In the following table, 9 crystals that contain oxygen are compared by their band gap and maximum atomic spin moment, as calculated with HSE06 in the unnamed code. Structural relaxation preceded the calculations and was carried out with r2SCAN. The chemical formula fixes the mean atomic mass, so this quantity requires no calculation.

| crystal | mean atomic mass (u) | band gap (eV) | max. spin moment of an atom (μB) |
|---|---|---|---|
| VSnO4 (P-42_1m) | 39 | 2.840 | 0.9 |
| LuMoO4 (Cmmm) | 56 | 1.696 | 0.6 |
| Ba2NbRuO6 (P4/mmm) | 56 | 0.000 | 0.7 |
| TiRuPb2O6 (I4/m) | 66 | 0.000 | 1.1 |
| KHf2FeO6 (Amm2) | 55 | 2.766 | 3.8 |
| InMoO4 (Cmmm) | 46 | 1.944 | 0.6 |
| ScRuBi2O6 (P4/mmm) | 66 | 0.000 | 0.7 |
| TiTaO4 (I4_1md) | 49 | 1.733 | 0.7 |
| CrIn2TeO8 (Cmmm) | 45 | 2.037 | 1.9 |

A mean band gap of 0.000 eV is found for the 3 crystals that contain ruthenium, against 2.169 eV for all others in the table. Crystals with a larger band gap generally have a lower mean atomic mass. Compared with InMoO4, KHf2FeO6 has a larger band gap (2.766 eV versus 1.944 eV) but a higher mean atomic mass (55 u versus 46 u), contrary to the general pattern.